**Crystals that contain indium: density and Fermi velocity**

The table lists the density and Fermi velocity of 12 crystals that contain indium. All values were calculated with PBEsol in VASP.

```json
[
  {"crystal": "RbIn (Fd-3m)", "density (g/cm³)": 4.910, "mean Fermi velocity (×10⁵ m/s)": 4.22},
  {"crystal": "MgIn2Sb (Cm)", "density (g/cm³)": 6.130, "mean Fermi velocity (×10⁵ m/s)": 8.11},
  {"crystal": "Mg2InPd (F-43m)", "density (g/cm³)": 6.226, "mean Fermi velocity (×10⁵ m/s)": 11.20},
  {"crystal": "In2CO (P3m1)", "density (g/cm³)": 6.536, "mean Fermi velocity (×10⁵ m/s)": 4.25},
  {"crystal": "In3Sn (I4/mmm)", "density (g/cm³)": 7.433, "mean Fermi velocity (×10⁵ m/s)": 11.99},
  {"crystal": "LaInN2 (P4/mmm)", "density (g/cm³)": 7.441, "mean Fermi velocity (×10⁵ m/s)": 3.03},
  {"crystal": "InAgSn2 (P-3m1)", "density (g/cm³)": 7.504, "mean Fermi velocity (×10⁵ m/s)": 8.97},
  {"crystal": "InSb (WC type)", "density (g/cm³)": 7.556, "mean Fermi velocity (×10⁵ m/s)": 11.50},
  {"crystal": "InAuSeS (R3m)", "density (g/cm³)": 8.658, "mean Fermi velocity (×10⁵ m/s)": 5.66},
  {"crystal": "TiInAgPd (F-43m)", "density (g/cm³)": 9.394, "mean Fermi velocity (×10⁵ m/s)": 3.14},
  {"crystal": "In2CoCu (Heusler)", "density (g/cm³)": 9.530, "mean Fermi velocity (×10⁵ m/s)": 5.47},
  {"crystal": "In2AgAu (P3m1)", "density (g/cm³)": 10.741, "mean Fermi velocity (×10⁵ m/s)": 8.07}
]
```

In3Sn has the highest Fermi velocity, at 11.99 ×10⁵ m/s, and LaInN2 the lowest, at 3.03 ×10⁵ m/s. The Fermi velocity shows no clear trend with the density. In3Sn and LaInN2 have nearly the same density, 7.433 g/cm³ and 7.441 g/cm³. Their Fermi velocities differ clearly, 11.99 ×10⁵ m/s against 3.03 ×10⁵ m/s.